**Computed minimum direct gaps of crystals of three elements**

Calculations with HSE06 in Quantum ESPRESSO 7.5 yield the minimum direct gaps for 12 crystals of three elements. These values make up the table. A separate relaxation with PBE+D3(BJ) supplied the crystal structures. No calculation enters the mean atomic mass. It is derived from the formula of each crystal.

```
crystal,minimum direct gap (eV),mean atomic mass (u)
CaH2O2 (P-3m1),5.9,14.8
Zr2I3Br3 (Pm),0.6,100.4
Ti2CO2 (I-4m2),1.8,27.9
TiPBr (P3m1),2.0,52.9
ScAgBr4 (P2/m),2.6,78.7
HfTiS4 (P2/m),1.0,59.1
ZrTiS4 (P3m1),1.2,44.6
HfTiI8 (P2),2.0,124.2
YIO (P4/nmm),4.6,77.3
AlBN2 (P-6m2),3.6,16.5
HfTiS4 (P-3m1),1.1,59.1
LuIO (P4/nmm),4.4,106.0
```

At 5.9 eV, the minimum direct gap of CaH2O2 is the largest in the table. At the other end stands Zr2I3Br3, with 0.6 eV. Sorting the crystals by minimum direct gap leaves their mean atomic masses without a recognizable pattern. Averaged over the 4 crystals that contain oxygen, the minimum direct gap is 4.2 eV. For the remaining crystals the mean is 1.8 eV.